# The band gap and mean nearest-neighbour distance of films with (010) faces that contain oxygen

Calculations with PBEsol in Quantum ESPRESSO 7.5 give the band gap and mean nearest-neighbour distance of the 9 films with (010) faces that contain oxygen listed in the table below.

```json
[
  {"crystal": "Na3In2CoO6(010)", "crystal structure": "C2/m", "film": "9.4 Å", "band gap (eV)": 0.4, "mean nearest-neighbour distance (Å)": 2.0699},
  {"crystal": "Li2VMoO4(010)", "crystal structure": "C2/m", "film": "4.1 Å", "band gap (eV)": 0.0, "mean nearest-neighbour distance (Å)": 1.9377},
  {"crystal": "K3Se2Cl3O7(010)", "crystal structure": "–", "film": "8 Å, Se at the surface", "band gap (eV)": 2.4, "mean nearest-neighbour distance (Å)": 1.8223},
  {"crystal": "YTaO4(010)", "crystal structure": "P2/c", "film": "16.3 Å", "band gap (eV)": 4.1, "mean nearest-neighbour distance (Å)": 1.9647},
  {"crystal": "SrCa3O4(010)", "crystal structure": "C2/m", "film": "5.2 Å", "band gap (eV)": 1.4, "mean nearest-neighbour distance (Å)": 2.3157},
  {"crystal": "TiNbO4(010)", "crystal structure": "Pnc2", "film": "7.0 Å", "band gap (eV)": 0.0, "mean nearest-neighbour distance (Å)": 1.8613},
  {"crystal": "NbWO4(010)", "crystal structure": "Cmmm", "film": "14.1 Å", "band gap (eV)": 0.0, "mean nearest-neighbour distance (Å)": 1.9630},
  {"crystal": "Al2SiGeO7(010)", "crystal structure": "Cm", "film": "11.8 Å", "band gap (eV)": 2.9, "mean nearest-neighbour distance (Å)": 1.7158},
  {"crystal": "TiIrO4(010)", "crystal structure": "P2_1/c", "film": "4.6 Å", "band gap (eV)": 0.0, "mean nearest-neighbour distance (Å)": 1.8444}
]
```

Of all the crystals in the table, SrCa3O4(010) has the largest mean nearest-neighbour distance, 2.3157 Å, and Al2SiGeO7(010) the smallest, 1.7158 Å. The band gap and the mean nearest-neighbour distance do not appear to be related in any clear way for these crystals.